**Crystals that contain tin: effective electron mass and formation energy**

For 14 crystals that contain tin, the effective electron mass and formation energy listed here come from calculations with r2SCAN, carried out in GPAW. Unlike the other columns, the mean atomic mass needs no calculation of this kind, since it comes straight from the formula.

```
crystal             mean atomic mass (u)  electron mass (mₑ)  formation energy (eV/atom)
TiSi2SnO8 (Pmmm)                   29.23                1.05                       -2.51
SrCaSn2O6 (Imm2)                   46.11                0.36                       -2.47
Si2SnPbO8 (Imm2)                   42.51                0.27                       -1.95
SiGeSn2O8 (Pmmm)                   38.84                0.25                       -1.94
MgZnSn4O10 (Amm2)                  45.28                0.27                       -1.92
ZnCdSn4O10 (Amm2)                  50.79                0.23                       -1.69
SnO2 (Fd-3m)                       50.24                0.29                       -1.62
CsSnIBrCl (P4/mmm)                 98.77                0.09                       -1.41
RbKSnI6 (Pc)                      111.63                0.64                       -1.18
CdCu2SnO4 (C2/m)                   52.78                0.47                       -1.17
Sn2TeS3 (C2)                       76.87                0.35                       -0.36
Ge4SnTe4Se (Cm)                    99.86                0.24                       -0.10
Ge2SnN4 (P2_1/m)                   45.71                0.20                        0.00
Si2Ge3Sn (Imm2)                    65.46                0.26                        0.05
```

Of all the crystals listed, Si2Ge3Sn has the highest formation energy, namely 0.05 eV/atom, and TiSi2SnO8 the lowest, namely -2.51 eV/atom. As a rule, crystals with a higher formation energy here also have a higher mean atomic mass, though the pattern is not without exceptions. The comparison between Ge2SnN4 and CsSnIBrCl breaks the pattern. The formation energy is 0.00 eV/atom for Ge2SnN4 and -1.41 eV/atom for CsSnIBrCl, but the mean atomic mass of Ge2SnN4, 45.71 u, is lower than the 98.77 u found for CsSnIBrCl. Likewise, the formation energy of Si2Ge3Sn is higher than that of RbKSnI6, 0.05 eV/atom against -1.18 eV/atom, and still its mean atomic mass is lower, with 65.46 u for Si2Ge3Sn compared with 111.63 u for RbKSnI6. Among the 8 entries that contain oxygen, the mean formation energy is -1.91 eV/atom, while for the others it is -0.50 eV/atom.